**Calculated effective electron mass and band gap of crystals that contain potassium**

Using VASP at the r2SCAN level, the effective electron mass and band gap were worked out for 11 crystals that contain potassium, as the table shows. All crystal structures had been relaxed beforehand using PBE. The column of mean atomic masses derived from the formulas, not from the calculations.

<table>
<tr><th>crystal</th><th>structure</th><th>electron mass (mₑ)</th><th>band gap (eV)</th><th>mean atomic mass (u)</th></tr>
<tr><td>K2AgBi</td><td>Cmcm</td><td>0.193</td><td>1.06</td><td>99</td></tr>
<tr><td>KIn2AgSe4</td><td>I-4</td><td>0.147</td><td>0.89</td><td>87</td></tr>
<tr><td>KHf2BiO6</td><td>Pmm2</td><td>1.236</td><td>3.59</td><td>70</td></tr>
<tr><td>K5NaTe3</td><td>P-62m</td><td>0.279</td><td>1.55</td><td>67</td></tr>
<tr><td>KYHf2O6</td><td>Fm-3m</td><td>0.562</td><td>3.07</td><td>58</td></tr>
<tr><td>KAgO</td><td>I4/mmm</td><td>0.630</td><td>1.80</td><td>54</td></tr>
<tr><td>K3Cd2Cl7</td><td>I4/mmm</td><td>0.456</td><td>3.12</td><td>49</td></tr>
<tr><td>K2TaSbO6</td><td>Fm-3m</td><td>0.347</td><td>2.74</td><td>48</td></tr>
<tr><td>K2NaCl3</td><td>I4/mmm</td><td>0.450</td><td>5.57</td><td>35</td></tr>
<tr><td>KNaNiF4</td><td>I4mm</td><td>5.278</td><td>3.30</td><td>28</td></tr>
<tr><td>K5LiF6</td><td>P-3m1</td><td>0.573</td><td>6.61</td><td>26</td></tr>
</table>

The band gap and the effective electron mass tended to go up together in this table. Not every pair followed this tendency. K2NaCl3 had the larger band gap (5.57 eV against 1.80 eV for KAgO), yet its effective electron mass was smaller: 0.450 mₑ against 0.630 mₑ. The expected order also failed to hold for K5LiF6 and KNaNiF4. It was K5LiF6 that had the larger band gap, 6.61 eV against 3.30 eV, but the effective electron mass of K5LiF6 was smaller, 0.573 mₑ against 5.278 mₑ for KNaNiF4. The effective electron mass ranged from 0.147 mₑ for KIn2AgSe4 to 5.278 mₑ for KNaNiF4. The 3 crystals that contain sodium had a mean effective electron mass of 2.002 mₑ, the rest one of 0.518 mₑ.